# Table of density and lattice parameter c across crystals of space group P-31m

Using optB88-vdW in SIESTA, we computed the density and lattice parameter c of 9 crystals of space group P-31m. The table summarizes what came out.

| crystal | density (g/cm³) | c (Å) |
|---|---|---|
| W2N | 16.80 | 4.8561 |
| Nb2C | 7.73 | 4.9614 |
| Nb2N | 8.10 | 5.0027 |
| Pt2SnS6 | 6.01 | 5.6497 |
| ZrTiCl6 | 2.93 | 5.9168 |
| ZrHfCl6 | 3.87 | 6.0158 |
| ZrHf2Se6 | 6.61 | 6.2062 |
| ZrGeCl6 | 2.79 | 6.7740 |
| ZrSnCl6 | 2.93 | 7.1794 |

Of the crystals listed, W2N has the highest density (16.80 g/cm³) and ZrGeCl6 has the lowest density (2.79 g/cm³). The table shows an inverse tendency between density and lattice parameter c. A higher density mostly comes with a smaller lattice parameter c. A counterexample: ZrHf2Se6 (density 6.61 g/cm³, lattice parameter c 6.2062 Å) and ZrTiCl6 (density 2.93 g/cm³, lattice parameter c 5.9168 Å). The density of ZrHf2Se6 is higher, yet its lattice parameter c is larger. The 4 crystals that contain chlorine have a mean density of 3.13 g/cm³. The others average 9.05 g/cm³.